# Table of formation energy and volume per atom for crystals that contain zirconium

Below, the formation energy and volume per atom are listed for 15 crystals that contain zirconium. These values were obtained from calculations with PBE+D3(BJ) in GPAW 26.7.0.

| crystal | structure | formation energy (eV/atom) | volume per atom (Å³) |
|---|---|---|---|
| ZrGePb2O6 | I4mm | -2.02 | 12.801 |
| ZrO2 | CdI2 type | -3.24 | 14.012 |
| ZrMo2O8 | P-3m1 | -2.38 | 16.047 |
| ZrTiN2Cl2 | Pmm2 | -1.72 | 17.964 |
| ZrHfTi2S8 | P2/m | -1.54 | 19.888 |
| ZrHfNbS6 | Cm | -1.48 | 20.331 |
| ZrReTeS3 | P3m1 | -0.69 | 20.702 |
| ZrW3Se8 | P-6m2 | -0.67 | 20.777 |
| Zr2Hf3S10 | P-3m1 | -1.70 | 21.656 |
| ZrWTeSe3 | P3m1 | -0.68 | 22.532 |
| ZrHfTiSe6 | P3m1 | -1.25 | 22.909 |
| ZrSn3Se2S6 | C2/m | -0.72 | 23.098 |
| ZrSe2 | Pa-3 | -1.07 | 23.655 |
| Zr2TiSnTe8 | P2/m | -0.61 | 28.697 |
| ZrHfI8 | P2 | -1.26 | 39.776 |

A tendency can be seen for the formation energy to be higher where the volume per atom is larger. This does not hold for ZrHfI8 and ZrW3Se8. The volume per atom of ZrHfI8 is larger (39.776 Å³ against 20.777 Å³), but its formation energy is lower, at -1.26 eV/atom against -0.67 eV/atom.

The 3 crystals that contain oxygen have a mean formation energy of -2.55 eV/atom, and the others one of -1.12 eV/atom. The formation energy ranges from -3.24 eV/atom for ZrO2 to -0.61 eV/atom for Zr2TiSnTe8.